The following table gives lattice parameter a and density for 10 crystals of space group P-42m. The values were obtained with LDA, as implemented in GPAW.

\begin{tabular}{lrr}
\hline
crystal & a (Å) & density (g/cm³) \\
\hline
In4SbAs2P & 6.0811 & 5.647 \\
In4SbAsP2 & 6.0111 & 5.468 \\
Cu2HgI4 & 5.9239 & 6.450 \\
AlGa2InAs4 & 5.7221 & 5.132 \\
In2CdSe4 & 5.7042 & 5.795 \\
Al4SbAs2P & 5.7025 & 3.678 \\
Ga4SbAs2P & 5.6887 & 5.251 \\
Si6GeSn & 5.5616 & 3.471 \\
Al2GaBAs4 & 5.4040 & 4.538 \\
Si14SnC & 5.3396 & 2.878 \\
\hline
\end{tabular}

Crystals with a higher density mostly have a larger lattice parameter a as well. Cu2HgI4 and In4SbAs2P run against this tendency. The density is 6.450 g/cm³ for Cu2HgI4 and 5.647 g/cm³ for In4SbAs2P, but the lattice parameter a of Cu2HgI4, 5.9239 Å, is smaller than that of In4SbAs2P, 6.0811 Å. Among these crystals, the lattice parameter a is largest for In4SbAs2P, at 6.0811 Å, and smallest for Si14SnC, at 5.3396 Å. A mean lattice parameter a of 5.8796 Å is found for the 4 crystals that contain indium, against 5.6034 Å for the remaining ones. The lattice parameter a neither rises nor falls consistently down the group in the series Al4SbAs2P 5.7025 Å, Ga4SbAs2P 5.6887 Å, In4SbAs2P 6.0811 Å. Because LDA usually yields volumes slightly below the measured ones, the resulting densities are slightly overestimated.